Using VASP 6.6.1 with PBE, we computed the formation energy, volume per atom and maximum atomic spin moment of 20 crystals of space group Pbam, and the table reports the results. Only the mean atomic mass is not a computed quantity here, as it is determined by the formula.

| crystal | formation energy (eV/atom) | volume per atom (Å³) | max. spin moment of an atom (μB) | mean atomic mass (u) |
|---|---|---|---|---|
| Nb3Co2Rh3 | -0.26 | 14.7 | 0.3 | 88.16 |
| Li2FeRh2C2 | 0.07 | 9.9 | 0.0 | 42.80 |
| Ta4CoPt6Ge2 | -0.45 | 15.9 | 1.5 | 161.42 |
| Al2Ni2Rh3P | -0.69 | 12.9 | 0.0 | 63.88 |
| La5In2Ni2Ag2 | -0.39 | 26.0 | 0.0 | 114.30 |
| VB2C2 | -0.07 | 7.9 | 0.0 | 19.32 |
| AlCo5Si2 | -0.41 | 10.9 | 0.6 | 47.23 |
| Y5Al2Co2 | -0.34 | 22.8 | 0.4 | 68.48 |
| LuFeB3P | -0.33 | 10.5 | 0.8 | 49.04 |
| Fe2Rh3Ge3 | -0.23 | 13.7 | 1.8 | 79.79 |
| AlFe2Cu5 | 0.04 | 12.3 | 2.4 | 57.05 |
| LuCoB4 | -0.63 | 9.1 | 0.0 | 46.19 |
| Fe5Sn2As | 0.15 | 14.4 | 2.4 | 73.95 |
| LaCoP4 | -0.53 | 18.0 | 0.0 | 53.62 |
| Ti3Co2Rh3 | -0.58 | 13.7 | 0.0 | 71.27 |
| LuNiB4 | -0.57 | 9.3 | 0.0 | 46.15 |
| Mn5SiGe2 | -0.13 | 12.4 | 2.5 | 56.00 |
| La5Ni2Sn4 | -0.66 | 26.8 | 0.0 | 116.98 |
| Sc5Cr2In4 | -0.18 | 21.2 | 2.9 | 71.64 |
| CoRu4SiP2 | -0.36 | 13.1 | 0.0 | 69.16 |

The values of the volume per atom span a range between VB2C2, at 7.9 Å³, and La5Ni2Sn4, at 26.8 Å³. The volume per atom and the mean atomic mass broadly rise together: a larger volume per atom usually goes with a higher mean atomic mass. Y5Al2Co2 runs against this trend. Its volume per atom is larger than that of Fe2Rh3Ge3 (22.8 Å³ against 13.7 Å³), yet its mean atomic mass is lower (68.48 u against 79.79 u). A further exception is found for LaCoP4 and CoRu4SiP2: LaCoP4 has the larger volume per atom (18.0 Å³ against 13.1 Å³), yet its mean atomic mass of 53.62 u is lower than the value of 69.16 u for CoRu4SiP2.